Below are change in volume per atom and distance to the site's neighbours of 18 point defects in crystals that contain germanium, all computed with PET-OMAD-S in UPET.

| crystal | crystal structure | defect | change in volume (%) | mean distance to neighbours (Å) |
|---|---|---|---|---|
| Zr5Ge3 | P6_3/mcm | 16.7% Sn | 2.489 | 2.9974 |
| WMoSi3Ge | P4mm | 8.33% In, +0.75% biaxial strain in the (001) plane | 1.328 | 2.7075 |
| Si3Ge4Sn | Cm | Bi-doped, cell of 32 atoms | 2.513 | 2.7021 |
| Si3Ge4Sn2C | Imm2 | 25% Bi | 8.189 | 2.6856 |
| WSiGe | I4mm | Zn-doped, cell of 27 atoms | 0.358 | 2.6766 |
| W5Si6Ge4 | Cm | As-doped, cell of 30 atoms | 0.096 | 2.6663 |
| Si4Ge3Sn | R3m | Bi-doped, cell of 32 atoms | 0.922 | 2.6637 |
| SiGe | P3m1 | Sb-doped, cell of 24 atoms | 2.245 | 2.5929 |
| Si3Ge4Sn3C2 | Pmm2 | 12.5% As | 0.364 | 2.5079 |
| SiGeSn | P-3m1 | Ga-doped, cell of 24 atoms | 0.316 | 2.4719 |
| Si2Ge5Sn | P3m1 | P-doped, cell of 32 atoms | −0.063 | 2.4248 |
| Ge3C | P-3m1 | As-doped, cell of 32 atoms | 0.428 | 2.3996 |
| SiGe5C2 | P3m1 | As-doped, cell of 32 atoms | 0.444 | 2.3782 |
| Si2Ge2SnC | Cm | Al-doped, cell of 36 atoms | −1.564 | 2.3200 |
| Ge3SnC4 | Pm | Li-doped, cell of 32 atoms | 0.511 | 2.1279 |
| Si5Ge2 | Imma | 12.5% C | −4.428 | 2.0379 |
| Si3GeC6 | Cm | 16.7% Ga | −1.139 | 2.0341 |
| SiGe5C6 | P31m | N-doped, cell of 36 atoms | −0.374 | 1.9979 |

Of all entries, Si3Ge4Sn2C with 25% Bi has the largest change in volume per atom (8.189 %) and Si5Ge2 with 12.5% C the smallest (−4.428 %). The change in volume per atom is mostly larger where the distance to the site's neighbours is larger. As-doped W5Si6Ge4 and Li-doped Ge3SnC4 break the pattern. The distance to the site's neighbours of As-doped W5Si6Ge4 is larger (2.6663 Å against 2.1279 Å), but its change in volume per atom is smaller (0.096 % against 0.511 %).